Calculated here with PET-MAD-S 1.6 in UPET: density, isotopically pure lattice thermal conductivity at 300 K and volume per atom of 15 crystals that contain tin, one row per crystal. For reference, the mean atomic mass is read off the formula rather than calculated.

```
crystal	density (g/cm³)	lattice thermal conductivity at 300 K, single isotopes (W/(m K))	volume per atom (Å³)	mean atomic mass (u)
Cu2HgSnS4 (I-42m)	5.59	2	21.3	71.8
RbSnAs (P6_3mc)	4.61	2	33.5	93.0
Li8SnO6 (R-3)	3.44	5	8.7	18.0
Cu2ZnSnSe4 (I-4)	5.61	6	23.2	78.4
PtSnSe4 (Imma)	6.76	7	25.8	104.9
Ba2TiSnO6 (Fm-3m)	6.65	8	13.4	53.7
Li2SnN2 (P-3m1)	5.37	13	9.9	32.1
CdSnAsP (I2_12_12_1)	5.20	13	26.9	84.3
ZrNiSn (half-Heusler)	7.80	15	19.1	89.5
HfSn3O8 (C222)	6.66	18	13.8	55.2
HfNiSn (half-Heusler)	10.59	18	18.6	118.6
Si2Sn (I-4m2)	3.92	48	24.7	58.3
Si2Sn (I4_1/amd)	3.93	50	24.6	58.3
Si11Sn (P3m1)	2.78	54	21.3	35.6
TiSnC2 (P-4m2)	5.41	84	14.6	47.6
```

No clear relation between isotopically pure lattice thermal conductivity at 300 K and mean atomic mass shows up in this table. Averaged over the 3 crystals that contain silicon, the isotopically pure lattice thermal conductivity at 300 K is 51 W/(m K). The remaining crystals average 16 W/(m K).